**Summary of mean nearest-neighbour distance and density for crystals of space group Cm**

For 9 crystals of space group Cm, the mean nearest-neighbour distance and density were calculated in VASP with PBE, and the table collects the results.

| crystal | mean nearest-neighbour distance (Å) | density (g/cm³) |
|---|---|---|
| Ga4In2AsN5 | 2.05 | 6.079 |
| Al3GaInBN6 | 1.82 | 4.617 |
| MgCd5Te3Se2S | 2.68 | 5.032 |
| Mg2CdCu3O6 | 1.99 | 4.912 |
| Al2SiGeO7 | 1.71 | 3.735 |
| B3SbAs2 | 2.11 | 5.458 |
| ZnCdPb4O6 | 2.19 | 6.910 |
| CdCu2O3 | 1.99 | 6.111 |
| Cd5Hg3Te8 | 2.87 | 6.211 |

As a tendency, crystals with a higher density also showed a larger mean nearest-neighbour distance. A counterexample was CdCu2O3 compared with MgCd5Te3Se2S. Its density of 6.111 g/cm³ exceeded the 5.032 g/cm³ of MgCd5Te3Se2S, but its mean nearest-neighbour distance of 1.99 Å was smaller than the 2.68 Å of MgCd5Te3Se2S.

ZnCdPb4O6 had the highest density, 6.910 g/cm³, and Al2SiGeO7 the lowest, 3.735 g/cm³. CdCu2O3 (6.111 g/cm³) and Cd5Hg3Te8 (6.211 g/cm³) were close in density but far apart in mean nearest-neighbour distance, at 1.99 Å and 2.87 Å. Averaged over the 5 crystals that contain cadmium, the density was 5.835 g/cm³, compared with 4.972 g/cm³ for the others. PBE usually gives volumes slightly larger than measured, and so densities slightly too low.